Density, bulk modulus and Grüneisen parameter of crystals of space group Cmcm that contain silicon

The table lists density, bulk modulus and Grüneisen parameter for 11 crystals of space group Cmcm that contain silicon. All values were calculated with PET-OMAD-S in UPET.

```
crystal  density (g/cm³)  bulk modulus (GPa)  Grüneisen parameter at 300 K
Si                 2.163               77.94                          0.17
TiSi               4.341              143.60                          1.52
TiSi2              4.138              132.58                          1.47
ZrSi               5.731              133.29                          1.59
ZrSi2              5.004              126.43                          1.50
YSi                4.615               88.26                          1.34
CaSi               2.460               53.90                          1.32
HfSi              10.265              142.47                          1.69
SrSi               3.594               42.89                          1.48
ScSi               3.442              102.73                          1.39
HfSi2              8.165              132.56                          1.49
```

Sorting by Grüneisen parameter gives a rough picture of the density. Crystals with a larger Grüneisen parameter mostly also have a higher density. SrSi and YSi are an example of an exception. Although the Grüneisen parameter of SrSi is larger, at 1.48 against 1.34, its density is lower, at 3.594 g/cm³ against 4.615 g/cm³.

Another exception is TiSi compared with HfSi2. TiSi has the larger Grüneisen parameter, at 1.52 against 1.49. Its density is nonetheless lower, at 4.341 g/cm³ against 8.165 g/cm³. The density is highest for HfSi (10.265 g/cm³) and lowest for Si (2.163 g/cm³).